Crystals that contain lutetium: maximum zone-centre phonon frequency without LO shift and density

For 9 crystals that contain lutetium I calculated maximum zone-centre phonon frequency without LO shift and density with SevenNet-l3i5. The runs were done in SevenNet, and the results are in the table.

```
crystal,"max. phonon at Γ, no LO shift (cm⁻¹)",density (g/cm³)
La3LuO6 (Cm),536.8,7.137
LuGaIn2O6 (R3),599.8,7.571
LuTaGe2O6 (P4/mmm),794.7,7.245
LuTaO4 (Cmmm),787.7,8.933
LuGaO3 (C2/m),688.1,7.884
Cs3LuBr6 (Fm-3m),167.3,3.740
Lu2YAl3O9 (Cmmm),829.8,7.306
Li2Lu (cubic Laves),511.1,4.717
Lu2TiAlO6 (Fm-3m),922.0,8.119
```

In most cases, the crystal with the higher maximum zone-centre phonon frequency without LO shift also has the higher density. The tendency breaks for LuTaGe2O6 and LuGaIn2O6. Although the maximum zone-centre phonon frequency without LO shift of LuTaGe2O6 (794.7 cm⁻¹) is higher than that of LuGaIn2O6 (599.8 cm⁻¹), the density of LuTaGe2O6 (7.245 g/cm³) is lower than that of LuGaIn2O6 (7.571 g/cm³).

Another case of this kind concerns Lu2YAl3O9 and LuTaO4. Of the two, Lu2YAl3O9 has the higher maximum zone-centre phonon frequency without LO shift, 829.8 cm⁻¹ as opposed to 787.7 cm⁻¹, whereas its density is lower: 7.306 g/cm³ against 8.933 g/cm³ for LuTaO4. The density of LuTaO4 is the highest in the set (8.933 g/cm³), and that of Cs3LuBr6 is the lowest (3.740 g/cm³).